Calculated band gaps for crystals of space group R-3

This page collects 7 crystals of space group R-3 together with their band gaps, which we calculated with PBEsol using GPAW 26.7.0. Structure relaxation was done separately with PBE before the calculations shown here. Unlike the other columns, the mean atomic mass comes straight from the formula rather than from the calculations.

| crystal | mean atomic mass (u) | band gap (eV) |
|---|---|---|
| Ba2MgB6O12 | 26 | 5.07 |
| Tl6WO6 | 116 | 1.59 |
| Li8HfO6 | 22 | 5.31 |
| MgZrB2O6 | 23 | 4.17 |
| BaTiAl2O6 | 34 | 3.23 |
| MgHfO3 | 50 | 4.98 |
| AlGaBi2O6 | 61 | 2.50 |

On the whole, the band gap runs against the mean atomic mass: where the mean atomic mass is higher, the band gap tends to be smaller. The tendency does not hold for Ba2MgB6O12 and MgZrB2O6. Although the mean atomic mass of Ba2MgB6O12 is higher (26 u against 23 u), its band gap is larger than that of MgZrB2O6 (5.07 eV against 4.17 eV).

If we separate out the 3 crystals that contain magnesium, their mean band gap is 4.74 eV, against 3.16 eV for the remainder of the table. Looking at the band gap, the values span from 1.59 eV for Tl6WO6 to 5.31 eV for Li8HfO6.